Below are the density and Debye temperature of 16 crystals that contain calcium, each obtained from a MACE-MPA-0+D3(BJ) calculation in MACE.

```
crystal	structure	density (g/cm³)	elastic Debye temperature (K)
Ca3MgSi2	Pn-3m	2.0	369.5
CaAl2Ga2O7	P-1	3.6	467.2
Ba2Ca2BiAsS	I4mm	4.8	199.3
BaCaZr2O6	Fm-3m	5.2	557.0
Sr2Ca2As2O	I4/mmm	3.9	326.5
CaZrO3	cubic perovskite	4.2	604.6
Ba5CaSb2N2	I4/mmm	5.4	225.4
Ca3SiO	Pm-3m	2.6	498.6
CaHgO2	R-3m	6.5	193.2
SrCaPCl	P4/mmm	3.0	349.2
Ca3SiS	Imma	2.2	312.1
Ca6SiGeO2	Fm-3m	3.0	474.7
BaCaTi2O6	P4mm	4.9	472.5
CaCdSn2O6	R3	6.0	411.2
Ca2Al7GaO14	P1	3.1	540.2
SrCaOsH6	F-43m	5.3	407.6
```

For CaHgO2 the density is 6.5 g/cm³, the highest density listed. For Ca3MgSi2 it is 2.0 g/cm³, the lowest density listed. The density and the Debye temperature show no consistent connection here. Ba5CaSb2N2 and SrCaOsH6 have nearly the same density (5.4 g/cm³ and 5.3 g/cm³) but clearly different Debye temperature (225.4 K and 407.6 K). The mean density is 2.5 g/cm³ among the 4 crystals that contain silicon and 4.7 g/cm³ among the others.